Films that contain tin and their surface energy and mean nearest-neighbour distance

For 14 films that contain tin we ran MACE-MPA-0 calculations in MACE 0.3.16. The table shows the resulting surface energy and mean nearest-neighbour distance.

| crystal | crystal structure | film | surface energy (J/m²) | mean nearest-neighbour distance (Å) |
|---|---|---|---|---|
| SnO2(100) | P4_2/mnm | 7.2 Å | 1.15 | 2.05 |
| ZnSnAs2(110) | I-42d | 10.3 Å | 0.52 | 2.52 |
| Fe3Sn(110) | Fm-3m | 8.4 Å | 1.41 | 2.54 |
| CdSnP2(11-20) | R3m | 6.3 Å | 0.46 | 2.54 |
| CuAuSn2(11-20) | P-3m1 | 4.3 Å | 0.58 | 2.66 |
| CsKSnCl6(110) | F-43m | 7.4 Å | 0.07 | 2.69 |
| GeSnTeSe(11-20) | R3m | 4.2 Å | 0.16 | 2.71 |
| CdSnSe2(110) | P4/mmm | 5.8 Å | 0.15 | 2.77 |
| AlAuSn2(11-20) | P-3m1 | 9.0 Å | 0.50 | 2.77 |
| SnAs(110) | rock salt | 10.1 Å | 0.45 | 2.80 |
| MgAu2Sn2Pb(11-20) | R3m | 6.9 Å | 0.51 | 2.81 |
| CuAg2Sn(100) | Pmn2_1 | 6.9 Å | 0.61 | 2.83 |
| MoSn2(0001) | P6_222 | 4.9 Å | 0.89 | 2.83 |
| SnPb4TeSe4(010) | R3m | 8.7 Å | 0.20 | 2.88 |

In this table there is no clear relation between surface energy and mean nearest-neighbour distance. SnPb4TeSe4(010) comes out on top in mean nearest-neighbour distance, at 2.88 Å, while SnO2(100) sits at the bottom with 2.05 Å.